### Computed volume per atom and formation energy for a set of crystals that contain niobium

We calculate the volume per atom and formation energy of 19 crystals that contain niobium with PET-OMat-S, using UPET 0.3.1, and collect the results in the table below. Note the difference in origin: the calculations give the other values, while the formula gives the mean atomic mass.

```json
[
  {"crystal": "Ti3Nb2VN6 (Amm2)", "volume per atom (Å³)": 9.898, "mean atomic mass (u)": 38.7, "formation energy (eV/atom)": -1.37},
  {"crystal": "Ti2Nb2C3N (I4/mmm)", "volume per atom (Å³)": 10.771, "mean atomic mass (u)": 41.4, "formation energy (eV/atom)": -0.92},
  {"crystal": "TaNb7N8 (Fmm2)", "volume per atom (Å³)": 11.090, "mean atomic mass (u)": 59.0, "formation energy (eV/atom)": -1.15},
  {"crystal": "Ta7NbC8 (C2/m)", "volume per atom (Å³)": 11.250, "mean atomic mass (u)": 91.0, "formation energy (eV/atom)": -0.63},
  {"crystal": "Nb5N6 (P6_3/mcm)", "volume per atom (Å³)": 11.393, "mean atomic mass (u)": 49.9, "formation energy (eV/atom)": -1.05},
  {"crystal": "Zr2NbN3 (Cmmm)", "volume per atom (Å³)": 11.785, "mean atomic mass (u)": 52.9, "formation energy (eV/atom)": -1.53},
  {"crystal": "Zr2TaNbC2N2 (Pc)", "volume per atom (Å³)": 11.815, "mean atomic mass (u)": 63.5, "formation energy (eV/atom)": -1.13},
  {"crystal": "NbCrSiC (R3m)", "volume per atom (Å³)": 12.658, "mean atomic mass (u)": 46.2, "formation energy (eV/atom)": -0.21},
  {"crystal": "Nb2AlC (R3m)", "volume per atom (Å³)": 14.776, "mean atomic mass (u)": 56.2, "formation energy (eV/atom)": -0.53},
  {"crystal": "Nb3Cr3Ga2 (Pmm2)", "volume per atom (Å³)": 15.079, "mean atomic mass (u)": 71.8, "formation energy (eV/atom)": 0.01},
  {"crystal": "Ta3Nb3P2C4 (R32)", "volume per atom (Å³)": 15.447, "mean atomic mass (u)": 77.6, "formation energy (eV/atom)": -0.22},
  {"crystal": "TiNbSi2 (Pmm2)", "volume per atom (Å³)": 15.466, "mean atomic mass (u)": 49.2, "formation energy (eV/atom)": -0.44},
  {"crystal": "TiNbAl2Ru (I4mm)", "volume per atom (Å³)": 15.726, "mean atomic mass (u)": 59.2, "formation energy (eV/atom)": -0.40},
  {"crystal": "Nb2PtIrMo4 (Pm)", "volume per atom (Å³)": 16.204, "mean atomic mass (u)": 119.6, "formation energy (eV/atom)": -0.21},
  {"crystal": "Nb4AsP3 (Cm)", "volume per atom (Å³)": 16.592, "mean atomic mass (u)": 67.4, "formation energy (eV/atom)": -0.90},
  {"crystal": "Nb3AsP2 (Cc)", "volume per atom (Å³)": 16.735, "mean atomic mass (u)": 69.3, "formation energy (eV/atom)": -0.87},
  {"crystal": "TaNbP2 (P-6)", "volume per atom (Å³)": 18.215, "mean atomic mass (u)": 84.0, "formation energy (eV/atom)": -0.39},
  {"crystal": "Ta5Nb (P2/m)", "volume per atom (Å³)": 18.273, "mean atomic mass (u)": 166.3, "formation energy (eV/atom)": 0.00},
  {"crystal": "Li2NbBiSe6 (P4/m)", "volume per atom (Å³)": 26.519, "mean atomic mass (u)": 79.0, "formation energy (eV/atom)": -0.41}
]
```

The volume per atom is largest for Li2NbBiSe6, at 26.519 Å³, and smallest for Ti3Nb2VN6, at 9.898 Å³. In general, a larger volume per atom goes with a higher mean atomic mass in this table. The tendency breaks for TiNbSi2 and Ta7NbC8. With 15.466 Å³ against 11.250 Å³, the volume per atom of TiNbSi2 is larger, yet its mean atomic mass (49.2 u) is lower than that of Ta7NbC8 (91.0 u). The volume per atom is 18.215 Å³ for TaNbP2 and 18.273 Å³ for Ta5Nb, almost equal. The mean atomic mass, however, is 84.0 u for TaNbP2 and 166.3 u for Ta5Nb. Split the table into the 6 crystals that contain nitrogen and the rest. The mean volume per atom is 11.125 Å³ in the first group and 16.380 Å³ in the second.